# Calculated effective hole mass, band gap and density, crystals that contain boron

For 15 crystals that contain boron I ran PBE calculations in VASP. The table gives the resulting effective hole mass, band gap and density.

\begin{tabular}{lrrrr}
\hline
crystal & structure & hole mass (mₑ) & band gap (eV) & density (g/cm³) \\
\hline
Al2GaBAs4 & Pm & 0.195 & 0.4 & 4.29 \\
B5Sb3As2 & R3m & 0.232 & 0.7 & 5.68 \\
Al2Ga2BP5 & R3m & 0.279 & 0.8 & 3.13 \\
AlB4Sb2As3 & Imm2 & 0.303 & 0.5 & 5.10 \\
Al3B3PN5 & P3m1 & 0.379 & 0.4 & 3.16 \\
AlB5P5N & P31m & 0.384 & 0.5 & 2.92 \\
Al2GaB2N5 & R3m & 0.666 & 2.9 & 3.97 \\
Al7BN8 & P3m1 & 0.906 & 3.9 & 3.20 \\
LaBO3 & P2\_1/m & 1.431 & 4.1 & 5.01 \\
Na2ZrAlBO6 & R3m & 1.846 & 3.0 & 3.08 \\
RbZn2BCl2O3 & R32 & 2.015 & 3.7 & 2.83 \\
RbZn2BO3F2 & R32 & 2.030 & 3.4 & 3.23 \\
MgZrB2O6 & R-3 & 2.250 & 4.2 & 3.81 \\
NaLiB2O4 & C2 & 3.106 & 6.7 & 2.95 \\
RbMg2BO3F2 & R32 & 3.677 & 4.4 & 2.38 \\
\hline
\end{tabular}

Crystals with a larger effective hole mass mostly have a larger band gap too. Compare Al3B3PN5 and B5Sb3As2. The effective hole mass of Al3B3PN5 is larger (0.379 mₑ against 0.232 mₑ), but its band gap, 0.4 eV, is smaller than that of B5Sb3As2, 0.7 eV.

The band gaps here are from PBE, which usually underestimates them relative to measurement.